I calculated the volume per atom, density of states near the Fermi level and maximum zone-centre phonon frequency without LO shift of 13 crystals that contain gold with PBEsol, using Quantum ESPRESSO, and collected the results in the following table.

\begin{tabular}{lrrrr}
\hline
crystal & structure & volume per atom (Å³) & DOS within 0.2 eV of the Fermi level (states/eV per atom) & max. phonon at Γ, no LO shift (cm⁻¹) \\
\hline
YInAu2 & Heusler & 20.3 & 0.41 & 153 \\
AlAuSe2 & P-3m1 & 19.6 & 0.33 & 299 \\
CdAu & CsCl type & 18.3 & 0.25 & 124 \\
InAu3 & Cu3Au type & 17.9 & 0.31 & 139 \\
HfAlAu2 & Heusler & 17.4 & 0.30 & 200 \\
Ta3Au & Pm-3n & 17.3 & 1.39 & 208 \\
CuAu7 & Fm-3m & 16.4 & 0.31 & 171 \\
TiAlAu2 & Heusler & 16.2 & 0.56 & 227 \\
AuIr & CsCl type & 15.5 & 1.51 & 179 \\
Zn3Au & Cu3Au type & 14.5 & 0.24 & 183 \\
Li2AuGe & F-43m & 14.5 & 0.26 & 385 \\
ZnNiAu2 & P4/mmm & 14.3 & 0.29 & 207 \\
MgAuF3 & cubic perovskite & 12.1 & 0.71 & 525 \\
\hline
\end{tabular}

AuIr had the highest density of states near the Fermi level of all the crystals, 1.51 states/eV per atom, whereas the density of states near the Fermi level of Zn3Au was the lowest, 0.24 states/eV per atom. Within this set of crystals, maximum zone-centre phonon frequency without LO shift and density of states near the Fermi level showed no clear connection. For Ta3Au and ZnNiAu2, the maximum zone-centre phonon frequency without LO shift was nearly equal, 208 cm⁻¹ against 207 cm⁻¹, yet the density of states near the Fermi level differed clearly, 1.39 states/eV per atom against 0.29 states/eV per atom.